Each row of the table is one of 9 crystals that contain oxygen. The columns give the bulk modulus, mean nearest-neighbour distance, maximum zone-centre phonon frequency without LO shift and elastic constant C44. All entries were obtained with SevenNet-0 in SevenNet.

| crystal | structure | bulk modulus (GPa) | mean nearest-neighbour distance (Å) | max. phonon at Γ, no LO shift (cm⁻¹) | C44 (GPa) |
|---|---|---|---|---|---|
| SrRu2PbO6 | P4/mmm | 156 | 2.157 | 485.63 | 51 |
| Cu5Pb2O6 | P-31m | 96 | 1.976 | 513.48 | 11 |
| Sc4ZnCdO8 | F-43m | 139 | 2.108 | 627.83 | 66 |
| SnO2 | P4_2/mnm | 168 | 2.092 | 698.97 | 74 |
| Lu2Zr2O7 | Fd-3m | 174 | 2.144 | 767.64 | 72 |
| ZnAgAsO4 | I-4 | 46 | 1.864 | 769.51 | 22 |
| CaLaTiAlO6 | F-43m | 183 | 2.065 | 818.54 | 106 |
| La2NiSiO6 | P4/mmm | 176 | 1.998 | 828.13 | 65 |
| TiSiO4 | F-43m | 118 | 1.662 | 1060.09 | 32 |

In most pairs of crystals, the one with the higher bulk modulus also has the higher elastic constant C44. Compare La2NiSiO6 with SnO2. La2NiSiO6 has the higher bulk modulus of the two, 176 GPa against 168 GPa. Its elastic constant C44 is still lower, 65 GPa against 74 GPa. This pair is an exception. The highest elastic constant C44 in the table belongs to CaLaTiAlO6, with 106 GPa. The lowest belongs to Cu5Pb2O6, with 11 GPa.